## Crystals that contain nickel and their calculated volume per atom and net spin moment per atom

The volume per atom and net spin moment per atom given here for 12 crystals that contain nickel were obtained by calculation, with rSCAN as the method and VASP as the code. The mean atomic mass listed here is derived from the formula, not computed by the workflow.

```
crystal             mean atomic mass (u)  volume per atom (Å³)  net moment per atom (μB)
MnNi (CsCl type)                      57                  12.4                     2.389
Fe2CoNi (P4/mmm)                      57                  11.4                     2.126
FeNi (P4/mmm)                         57                  11.1                     1.730
EuNiGe3 (I4mm)                        86                  18.3                     1.355
Ni3Pt (Cu3Au type)                    93                  11.9                     0.694
CoNi2Sn (Heusler)                     74                  12.8                     0.483
YNi5 (P6/mmm)                         64                  13.2                     0.290
ZnNi2O4 (spinel)                      35                   9.8                     0.286
MgNi2O4 (I4_1/a)                      29                   9.8                     0.286
InNi3 (Cu3Au type)                    73                  12.6                     0.218
Al2CoNi (P4/mmm)                      43                  11.5                     0.167
CrFeNiPt (Pmm2)                       90                  12.8                     0.006
```

The net spin moment per atom gives little indication of the mean atomic mass here, since the two do not follow each other in any clear way.